For 16 crystals of space group F-43m, we calculated the density and maximum atomic spin moment with PBEsol, using VASP. The results are collected in the table below. Unlike the calculated values, the mean atomic mass comes from the formula rather than from the calculations.

| crystal | density (g/cm³) | max. spin moment of an atom (μB) | mean atomic mass (u) |
|---|---|---|---|
| AlMo4Se8 | 6.67 | 0.17 | 80 |
| InMo4Se8 | 6.95 | 0.18 | 87 |
| TaNbMn4 | 10.75 | 0.42 | 82 |
| CaZrFe4 | 6.93 | 1.61 | 59 |
| CaTaFe4 | 9.04 | 1.70 | 74 |
| Mn4FeCuS8 | 4.65 | 2.40 | 43 |
| ErYInCd | 7.89 | 2.43 | 121 |
| ErInNi4 | 10.35 | 2.60 | 86 |
| ErNi4Ag | 10.52 | 2.60 | 85 |
| Fe2PtSi | 11.29 | 2.67 | 84 |
| MnAlFeNi | 7.19 | 2.70 | 49 |
| MnCoNiGe | 8.84 | 3.18 | 61 |
| BaMnWSnO6 | 7.51 | 4.14 | 59 |
| Ti4MnFeO8 | 4.77 | 4.17 | 31 |
| EuZnCdPd | 9.10 | 6.47 | 109 |
| LaGdPd4 | 10.61 | 6.77 | 120 |

The maximum atomic spin moment ranges from 0.17 μB for AlMo4Se8 to 6.77 μB for LaGdPd4. The density and the maximum atomic spin moment vary largely independently of each other across the table. With a nearly equal density (10.75 g/cm³ versus 10.61 g/cm³), TaNbMn4 and LaGdPd4 still have a markedly different maximum atomic spin moment, 0.42 μB versus 6.77 μB.